The table lists the elastic constant C13, elastic constant C44 and mean nearest-neighbour distance of 10 crystals that contain nitrogen, calculated with PBEsol in the unnamed plane-wave code.

| crystal | C13 (GPa) | C44 (GPa) | mean nearest-neighbour distance (Å) |
|---|---|---|---|
| ScIn3N4 (P3m1) | 97.76 | 48 | 2.1289 |
| Ti3MoN4 (P-6m2) | 113.77 | 173 | 2.1240 |
| Ti3NbCN3 (P4mm) | 115.96 | 164 | 2.0992 |
| Ti2NbCN2 (I4mm) | 118.37 | 162 | 2.1005 |
| Sc3AlN4 (P4/mmm) | 121.97 | 180 | 2.1183 |
| AgAsN2 (I-42d) | 124.96 | 52 | 1.9368 |
| Ta2VN3 (P-6m2) | 151.09 | 248 | 2.1497 |
| TaN (P6_3/mmc) | 172.83 | 267 | 2.2083 |
| GaAlN2 (P4/mmm) | 173.55 | 254 | 2.0690 |
| TaW2N3 (P-6m2) | 262.68 | 145 | 2.1880 |

The elastic constant C44 and the mean nearest-neighbour distance show no clear relation in this table.